Volume per atom and band gap for a set of crystals that contain selenium

Listed below are the volume per atom and band gap of 9 crystals that contain selenium, as calculated with HSEsol in VASP 6.6.1. Unlike the other columns, the mean atomic mass was not calculated but taken from the formula.

| crystal | volume per atom (Å³) | mean atomic mass (u) | band gap (eV) |
|---|---|---|---|
| Hg2SeS (P-4m2) | 26.802 | 128 | 0.000 |
| CdHgSeS (P3m1) | 26.527 | 106 | 0.715 |
| Pb2SeS (P-4m2) | 36.843 | 131 | 0.743 |
| HgPbSeS (P3m1) | 31.029 | 130 | 1.117 |
| ZnHgSeS (P3m1) | 23.683 | 94 | 1.190 |
| GaCuSe2 (I-42d) | 21.350 | 73 | 1.411 |
| Zn3HgSe4 (P-4m2) | 23.736 | 89 | 1.451 |
| Zn3CdSe4 (P-4m2) | 23.620 | 78 | 2.003 |
| CaMg3Se4 (Cm) | 27.794 | 54 | 3.417 |

The largest band gap in the table belongs to CaMg3Se4, at 3.417 eV, and the smallest to Hg2SeS, at 0.000 eV. On the whole, mean atomic mass and band gap move in opposite directions: where the mean atomic mass is higher, the band gap tends to be smaller. Against this tendency, Pb2SeS has a higher mean atomic mass than Hg2SeS (131 u against 128 u) but a larger band gap (0.743 eV against 0.000 eV). Of the entries, 5 contain sulfur. Their mean band gap is 0.753 eV, while the remaining crystals average 2.071 eV.